Calculated elastic constant C11 and longitudinal speed of sound for crystals that contain oxygen

Each row gives one of 14 crystals that contain oxygen, with the elastic constant C11 and longitudinal speed of sound calculated with PBE in VASP.

```json
[
  {"crystal": "NaLaSn2O6 (P4/mmm)", "C11 (GPa)": 273, "longitudinal speed of sound (km/s)": 6.4},
  {"crystal": "BaCeO2F2 (R3m)", "C11 (GPa)": 118, "longitudinal speed of sound (km/s)": 4.7},
  {"crystal": "Hf8O13 (R-3)", "C11 (GPa)": 241, "longitudinal speed of sound (km/s)": 5.1},
  {"crystal": "OsO3 (ReO3 type)", "C11 (GPa)": 567, "longitudinal speed of sound (km/s)": 7.3},
  {"crystal": "Sr2TiSnO6 (P4/mmm)", "C11 (GPa)": 289, "longitudinal speed of sound (km/s)": 7.1},
  {"crystal": "SrNbO3 (cubic perovskite)", "C11 (GPa)": 345, "longitudinal speed of sound (km/s)": 7.1},
  {"crystal": "CaNbO3 (cubic perovskite)", "C11 (GPa)": 353, "longitudinal speed of sound (km/s)": 7.5},
  {"crystal": "Sr2TiPbO6 (P4mm)", "C11 (GPa)": 206, "longitudinal speed of sound (km/s)": 4.8},
  {"crystal": "Mg2SiGeO6 (R3)", "C11 (GPa)": 375, "longitudinal speed of sound (km/s)": 8.6},
  {"crystal": "BaCaTi2O6 (Fm-3m)", "C11 (GPa)": 302, "longitudinal speed of sound (km/s)": 7.9},
  {"crystal": "YTiO3 (cubic perovskite)", "C11 (GPa)": 340, "longitudinal speed of sound (km/s)": 7.1},
  {"crystal": "BaCaSn2O6 (P4/mmm)", "C11 (GPa)": 264, "longitudinal speed of sound (km/s)": 6.4},
  {"crystal": "SrHfO3 (cubic perovskite)", "C11 (GPa)": 341, "longitudinal speed of sound (km/s)": 6.3},
  {"crystal": "ScGaO3 (R32)", "C11 (GPa)": 314, "longitudinal speed of sound (km/s)": 7.7}
]
```

Of the crystals listed, OsO3 has the highest elastic constant C11, at 567 GPa, and BaCeO2F2 the lowest, at 118 GPa. A higher longitudinal speed of sound mostly goes with a higher elastic constant C11. Compared with SrHfO3, Sr2TiSnO6 has the higher longitudinal speed of sound (7.1 km/s against 6.3 km/s) and still the lower elastic constant C11 (289 GPa against 341 GPa). Averaged over the 3 crystals that contain barium, the elastic constant C11 is 228 GPa, against 331 GPa for the rest.